## Density, volume per atom and minimum direct gap for a set of crystals of four elements

For this part of the work we calculated the density, volume per atom and minimum direct gap of 8 crystals of four elements, using PW91+U as implemented in VASP 6.6.1, and the results are collected in the table below. The mean atomic mass depends only on the formula, so it is not an outcome of the calculations.

```
crystal         density (g/cm³)  volume per atom (Å³)  mean atomic mass (u)  minimum direct gap (eV)
CaZnIN (R3m)               5.23                19.550                  61.6                     0.29
CaZnPI (R3m)               3.84                28.449                  65.8                     1.85
MgZnSeS (Pmm2)             3.61                23.069                  50.2                     2.12
MgCdSeS (Pmm2)             3.91                26.292                  61.9                     1.57
SrZnSn2O6 (R3)             6.16                13.105                  48.6                     1.96
ZnCdSn2O6 (R3)             6.83                12.436                  51.1                     1.35
MgZnSn2O6 (R3)             6.08                11.563                  42.3                     2.28
CaZnAsI (R3m)              4.13                30.867                  76.8                     1.25
```

The density ranges from 3.61 g/cm³ for MgZnSeS up to 6.83 g/cm³ for ZnCdSn2O6. On the whole, crystals with a higher density tend to have a smaller volume per atom, although the trend is not without exceptions.

This tendency does not hold everywhere. CaZnAsI has a higher density than MgZnSeS (4.13 g/cm³ against 3.61 g/cm³), yet its volume per atom of 30.867 Å³ is larger than the 23.069 Å³ of MgZnSeS. The higher density of CaZnAsI compared with MgZnSeS comes despite its larger volume per atom. The explanation lies in the mean atomic mass, which is 76.8 u for CaZnAsI and 50.2 u for MgZnSeS, and because density is mass over volume per atom, the heavier atoms outweigh the extra room they occupy. The mean density of the 3 crystals that contain oxygen is 6.36 g/cm³. The crystals that remain have a mean density of 4.14 g/cm³.

Not all of the crystals considered here are necessarily accessible in practice, as calculations of this kind cannot show that, and some exist only on paper.